Listed here are 6 crystals with the hcp structure together with their basal-plane Drude plasma energy, lattice parameter c, mean nearest-neighbour distance and basal-plane product of resistivity and mean free path, which were obtained from PBE+rVV10L calculations in VASP 6.6.1.

\begin{tabular}{lrrrr}
\hline
crystal & basal-plane Drude plasma energy (eV) & c (Å) & mean nearest-neighbour distance (Å) & basal-plane product of resistivity and mean free path (×10⁻¹⁶ Ω m²) \\
\hline
Ru & 8.40 & 4.27 & 2.64 & 5.18 \\
Os & 7.90 & 4.34 & 2.69 & 6.49 \\
Re & 6.90 & 4.48 & 2.75 & 7.10 \\
Ag & 9.01 & 4.77 & 2.91 & 8.25 \\
Mg & 7.56 & 5.15 & 3.17 & 9.78 \\
Y & 3.35 & 5.65 & 3.52 & 14.91 \\
\hline
\end{tabular}

Across the table, the mean nearest-neighbour distance ranges from 2.64 Å for Ru to 3.52 Å for Y. The ranking by basal-plane product of resistivity and mean free path is identical to the ranking by mean nearest-neighbour distance for every crystal in the table.